Formation energy, maximum zone-centre phonon frequency without LO shift and density for crystals that contain carbon

Calculated formation energy, maximum zone-centre phonon frequency without LO shift and density for 6 crystals that contain carbon are given in the table. The calculations used optB86b-vdW as implemented in VASP.

```
crystal  structure  formation energy (eV/atom)  max. phonon at Γ, no LO shift (cm⁻¹)  density (g/cm³)
SiSn3C4      P-43m                      0.5343                                 682.2            6.122
Re3SnC       Pm-3m                      0.4911                                 612.3           16.024
VC       rock salt                     −0.5321                                 556.2            5.883
TiC      rock salt                     −0.9543                                 525.9            4.936
ZrC      rock salt                     −0.9933                                 428.9            6.622
HfC      rock salt                     −1.0783                                 437.9           12.744
```

On the whole, the formation energy follows the maximum zone-centre phonon frequency without LO shift: where the maximum zone-centre phonon frequency without LO shift is higher, the formation energy is usually higher too. One departure from the trend: HfC has a higher maximum zone-centre phonon frequency without LO shift than ZrC (437.9 cm⁻¹ versus 428.9 cm⁻¹), while its formation energy is lower (−1.0783 eV/atom versus −0.9933 eV/atom). Going down the group in the series TiC 525.9 cm⁻¹, ZrC 428.9 cm⁻¹, HfC 437.9 cm⁻¹, the maximum zone-centre phonon frequency without LO shift does not change in one direction.